**Distance to the site's neighbours and change in volume per atom for a set of aluminium-doped crystals that contain silicon**

The following values of distance to the site's neighbours and change in volume per atom were computed for 9 aluminium-doped crystals that contain silicon. All calculations were performed with HSE06 in the unnamed code.

| crystal | crystal structure | defect | mean distance to neighbours (Å) | change in volume (%) |
|---|---|---|---|---|
| SiGe4SnN8 | I-4 | Al-doped, cell of 28 atoms | 1.8714 | 0.3 |
| Si4GeC2 | R3m | Al-doped, cell of 42 atoms | 2.3165 | -0.1 |
| NiSi | P2_13 | Al-doped, cell of 32 atoms | 2.4547 | 0.1 |
| VMo4Si2Ge | I4/mcm | Al-doped, cell of 32 atoms | 2.6104 | 0.1 |
| WSi2 | P6_222 | Al-doped, cell of 27 atoms | 2.6321 | 0.6 |
| PtSi | Pnma | Al-doped, cell of 32 atoms | 2.6588 | 0.3 |
| Ti5Si3 | P6_3/mcm | Al-doped, cell of 48 atoms | 2.7336 | 0.5 |
| Ti10Si3Ge3 | P-62m | Al-doped, cell of 32 atoms | 2.7554 | 0.8 |
| Zr5Si3 | P6_3/mcm | Al-doped, cell of 48 atoms | 2.9439 | 0.5 |

Of the crystals listed, Al-doped Ti10Si3Ge3 has the largest change in volume per atom (0.8 %), while Al-doped Si4GeC2 has the smallest change in volume per atom (-0.1 %). As a rule, though not without exceptions, the change in volume per atom is larger for those crystals whose distance to the site's neighbours is larger. Exceptions do occur. For Al-doped NiSi, a distance to the site's neighbours of 2.4547 Å is found together with a change in volume per atom of 0.1 %, and for Al-doped SiGe4SnN8, a distance to the site's neighbours of 1.8714 Å together with a change in volume per atom of 0.3 %. Thus Al-doped NiSi has the larger distance to the site's neighbours, but its change in volume per atom is smaller.